## Single layers: effective hole mass, effective electron mass and band gap

Here we look at 8 single layers. For each one, PBEsol calculations in FLEUR gave the effective hole mass, effective electron mass and band gap shown in the table. The crystal structures were relaxed beforehand with another method, r2SCAN.

| crystal | hole mass (mₑ) | electron mass (mₑ) | band gap (eV) |
|---|---|---|---|
| Al2TeSe | 0.2 | 0.4 | 1.6 |
| ScGeBiS4 | 0.5 | 0.3 | 1.2 |
| CaI2 | 0.6 | 0.6 | 3.8 |
| CdI2 | 0.8 | 0.5 | 2.4 |
| AlN | 1.5 | 0.5 | 3.0 |
| GaInTe2 | 2.7 | 0.1 | 1.3 |
| GaInS2 | 3.2 | 0.2 | 1.8 |
| GaInSe2 | 3.3 | 0.2 | 1.5 |

As a rule, the larger the effective electron mass, the larger the band gap, though not without exceptions. One pair that goes against it is ScGeBiS4 (effective electron mass 0.3 mₑ, band gap 1.2 eV) and GaInS2 (effective electron mass 0.2 mₑ, band gap 1.8 eV). ScGeBiS4 has the larger effective electron mass, yet its band gap is smaller. Take the 3 crystals that contain indium. Their mean effective electron mass is 0.2 mₑ, against 0.5 mₑ for the others.